For 9 films that contain magnesium, I calculated the mean nearest-neighbour distance, surface energy and minimum direct gap with r2SCAN+D3(BJ)-ATM, using the unnamed plane-wave code. The values are collected below.

| crystal | crystal structure | film | mean nearest-neighbour distance (Å) | surface energy (J/m²) | minimum direct gap (eV) |
|---|---|---|---|---|---|
| Mg3Zn2O5(110) | I4/mmm | 8.5 Å | 2.0934 | 1.156 | 3.21 |
| MgZnO2(11-20) | R-3m | 4.5 Å | 2.0434 | 2.408 | 0.58 |
| Mg4Zn3O7(100) | C2/m | 9.5 Å | 2.0269 | 1.635 | 3.05 |
| Mg3Cd2O5(010) | Immm | 4.4 Å | 2.1408 | 0.999 | 2.25 |
| Li2MgZrO4(100) | I-4m2 | 6.3 Å | 2.0423 | 1.249 | 3.44 |
| MgZn2O3(11-20) | P3m1 | 8.2 Å | 1.9122 | 1.410 | 2.18 |
| MgSnO3(11-20) | R-3 | 8.0 Å | 1.9979 | 1.899 | 1.97 |
| MgGeN2(100) | Pna2_1 | 5.5 Å | 1.8192 | 1.884 | 1.95 |
| Mg2ZnCd2S5(100) | Imm2 | 8.0 Å | 2.3868 | 0.648 | 2.73 |

Crystals with a larger minimum direct gap tend to have a lower surface energy, although the trend is not strict. An exception is Li2MgZrO4(100): its minimum direct gap (3.44 eV) is larger than that of Mg2ZnCd2S5(100) (2.73 eV), yet its surface energy (1.249 J/m²) is higher than that of Mg2ZnCd2S5(100) (0.648 J/m²). Of the crystals listed, MgZnO2(11-20) has the highest surface energy, at 2.408 J/m², while Mg2ZnCd2S5(100) has the lowest, at 0.648 J/m².